For 9 crystals of four elements, the Debye temperature and shear modulus were calculated with SevenNet-0 in SevenNet. The results are given below.

| crystal | structure | elastic Debye temperature (K) | shear modulus (GPa) |
|---|---|---|---|
| Hf2Ti2TaN5 | R3m | 435.06 | 89 |
| MnFeNi9Pt | Amm2 | 358.43 | 59 |
| HfTaVC2 | R3m | 354.82 | 69 |
| Ta2NbVC2 | P3m1 | 348.18 | 67 |
| CaInAsO | P6_3mc | 259.61 | 22 |
| MgPbSeS | R3m | 239.05 | 25 |
| Al2Ga2Sb3P | Pm | 226.38 | 19 |
| Cd4Hg4SeS7 | Pm | 164.80 | 13 |
| Cu7HgTe2S6 | P3m1 | 158.96 | 9 |

Hf2Ti2TaN5 shows the highest shear modulus in the table (89 GPa). The lowest shear modulus belongs to Cu7HgTe2S6 (9 GPa). Crystals with a higher Debye temperature tend to have a higher shear modulus as well, though not without exception. Compare MnFeNi9Pt and HfTaVC2: the Debye temperature is 358.43 K for MnFeNi9Pt and 354.82 K for HfTaVC2, so MnFeNi9Pt has the higher Debye temperature. Its shear modulus is nevertheless lower, at 59 GPa against 69 GPa. Of the crystals listed, 3 contain tantalum. Their mean shear modulus is 75 GPa, while the others average 24 GPa. Calculations of this kind do not show whether all of these crystals can be made. Some of them exist only on paper.